Computed surface energy and mean nearest-neighbour distance for films with (101) faces that contain oxygen

All entries are calculated values: the surface energy and mean nearest-neighbour distance of 7 films with (101) faces that contain oxygen, computed with MACE-MPA-0+D3(BJ) using MACE 0.3.16.

| crystal | crystal structure | film | surface energy (J/m²) | mean nearest-neighbour distance (Å) |
|---|---|---|---|---|
| Bi2SeO2(101) | I4/mmm | 3.7 Å | 0.62 | 2.3169 |
| TiO2(101) | I4_1/amd | 10.5 Å | 0.74 | 1.8761 |
| Ba3In2O6(101) | I4/mmm | 8.2 Å | 0.87 | 2.2650 |
| Ba3Lu2O6(101) | I4/mmm | 8.4 Å | 0.89 | 2.2540 |
| HfSnO4(101) | I4_1/amd | 9.7 Å | 1.10 | 1.9715 |
| ZrSiO4(101) | I4_1/a | 12.9 Å | 1.74 | 1.7320 |
| GeO2(101) | rutile | 7.3 Å | 1.82 | 1.8322 |

GeO2(101) and Bi2SeO2(101) mark the two ends of the surface energy range, at 1.82 J/m² and 0.62 J/m² respectively. A higher surface energy is, for most entries, accompanied by a smaller mean nearest-neighbour distance. One exception concerns Ba3Lu2O6(101) and TiO2(101). The surface energy is higher for Ba3Lu2O6(101) (0.89 J/m²) than for TiO2(101) (0.74 J/m²), whereas the mean nearest-neighbour distance is larger for Ba3Lu2O6(101) (2.2540 Å) than for TiO2(101) (1.8761 Å).